Effective hole mass and minimum direct gap of crystals of four elements

For 6 crystals of four elements we calculated the effective hole mass and minimum direct gap with optB88-vdW, using SIESTA, and collected the results in the table below. The structures used here are not relaxed with the same method. They were relaxed earlier with r2SCAN+D3(BJ). Keep in mind that the mean atomic mass is fixed by the formula alone and is not a calculated result.

```
crystal,mean atomic mass (u),hole mass (mₑ),minimum direct gap (eV)
ScAsTeSe2 (R3m),81.1,0.16,0.409
GaIn3Se3S (P3m1),85.4,0.18,0.510
BiAsTeSe2 (R3m),113.9,0.30,0.610
ZrSnSe2S2 (P3m1),72.0,0.32,1.279
HfSnSe2S2 (P3m1),86.5,0.32,1.334
WMoSe3S (Cm),91.5,0.91,1.432
```

WMoSe3S has the largest minimum direct gap in the table, at 1.432 eV. The smallest minimum direct gap belongs to ScAsTeSe2, at 0.409 eV. Across the table, a larger minimum direct gap tends to go with a larger effective hole mass.